# Crystals of space group I4_1md: band gap, volume per atom, formation energy and density

This section collects band gap, volume per atom, formation energy and density for 6 crystals of space group I4_1md. The values are results of LDA calculations carried out with CP2K 2026.2.

```
crystal	band gap (eV)	volume per atom (Å³)	formation energy (eV/atom)	density (g/cm³)
CaMgHN	1.51	12.9	-0.78	2.548
MgZnF4	4.44	11.0	-3.06	4.180
VGeS4	0.00	18.0	-0.60	3.862
GeSnO4	1.32	10.4	-1.89	6.787
Ga2TeS2	1.87	24.3	-0.65	4.520
TiSnO4	1.54	10.9	-2.58	5.840
```

When the crystals are compared pairwise, the one with the higher formation energy mostly has the larger volume per atom too. An exception is found in GeSnO4 and MgZnF4. The formation energy is -1.89 eV/atom for GeSnO4 and -3.06 eV/atom for MgZnF4, so GeSnO4 has the higher formation energy, while its volume per atom, 10.4 Å³, is smaller than that of MgZnF4, 11.0 Å³. Among these crystals, Ga2TeS2 has the largest volume per atom (24.3 Å³), while GeSnO4 has the smallest (10.4 Å³).